## Crystals that contain hafnium: Young's modulus, transverse speed of sound and Poisson's ratio

The following 13 crystals that contain hafnium were calculated with PBE in the unnamed plane-wave code, and the table reports their Young's modulus, transverse speed of sound and Poisson's ratio.

| crystal | Young's modulus (GPa) | transverse speed of sound (km/s) | Poisson's ratio |
|---|---|---|---|
| HfTa3C4 (Pm-3m) | 537.4 | 4.006 | 0.2045 |
| KHf2BiO6 (C2/m) | 90.5 | 2.348 | 0.3114 |
| HfPdWSi (Pmmm) | 188.7 | 2.355 | 0.3301 |
| Hf3Pb3N8 (Imm2) | 173.2 | 2.547 | 0.3075 |
| Hf3Ge3N8 (R-3m) | 280.8 | 3.613 | 0.2597 |
| Hf2SiGeO8 (I-4) | 244.4 | 3.439 | 0.3146 |
| HfO2 (P2_1/c) | 245.7 | 3.106 | 0.2933 |
| HfTa2Mo2C5 (C2/m) | 471.3 | 4.021 | 0.2357 |
| HfPdBi (I4mm) | 68.2 | 1.426 | 0.3664 |
| HfSiGeSnO8 (Cmm2) | 289.2 | 4.099 | 0.2731 |
| Zr2HfN3 (P2/m) | 372.8 | 4.000 | 0.2545 |
| HfPtBi (I4mm) | 81.3 | 1.466 | 0.3385 |
| BaHfS3 (cubic perovskite) | 106.3 | 2.780 | 0.2643 |

Among the crystals listed, HfPdBi has the highest Poisson's ratio, at 0.3664, while HfTa3C4 has the lowest, at 0.2045. Crystals with a higher Young's modulus tend to have a lower Poisson's ratio, although the trend is not without exceptions.

The trend does not hold for Hf2SiGeO8 and BaHfS3. Although the Young's modulus of Hf2SiGeO8 is higher (244.4 GPa compared with 106.3 GPa), its Poisson's ratio of 0.3146 is higher than the 0.2643 of BaHfS3. Likewise, HfPdWSi has a higher Young's modulus than KHf2BiO6 (188.7 GPa and 90.5 GPa, respectively), but a higher Poisson's ratio (0.3301 and 0.3114). Splitting the table by whether the crystals contain bismuth gives mean Poisson's ratios of 0.3388 for those 3 and 0.2737 for the rest.